## Band gaps computed for a set of crystals with the zinc-blende structure

This table gives computed band gaps for 16 crystals with the zinc-blende structure. The calculations used LDA (VWN) as implemented in FLEUR MaX-R8.1. Before computing these properties, we relaxed each structure with r2SCAN. We list the mean atomic mass for reference. It derives from the formula, not from the calculations.

| crystal | mean atomic mass (u) | band gap (eV) |
|---|---|---|
| SiC | 20.05 | 1.316 |
| AlN | 20.49 | 3.236 |
| BP | 20.89 | 1.187 |
| AlP | 28.98 | 1.469 |
| ZnO | 40.69 | 0.641 |
| ZnS | 48.72 | 1.896 |
| AlAs | 50.95 | 1.365 |
| InN | 64.41 | 0.000 |
| InP | 72.90 | 0.358 |
| InAs | 94.87 | 0.000 |
| GaSb | 95.74 | 0.000 |
| PdSb | 114.09 | 0.000 |
| CdTe | 120.00 | 0.405 |
| TaGe | 126.79 | 0.000 |
| GaBi | 139.35 | 0.000 |
| TaSn | 149.83 | 0.000 |

The band gap decreases monotonically in AlN 3.236 eV, AlP 1.469 eV, AlAs 1.365 eV, where one element goes down its group. Crystals with a larger band gap tend to have a lower mean atomic mass. The trend is not strict. CdTe and InN form an exception. CdTe leads in band gap, with 0.405 eV against 0.000 eV. Its mean atomic mass is higher nonetheless, with 120.00 u against 64.41 u. The 3 crystals that contain aluminium have a mean band gap of 2.023 eV. The remaining crystals average 0.446 eV.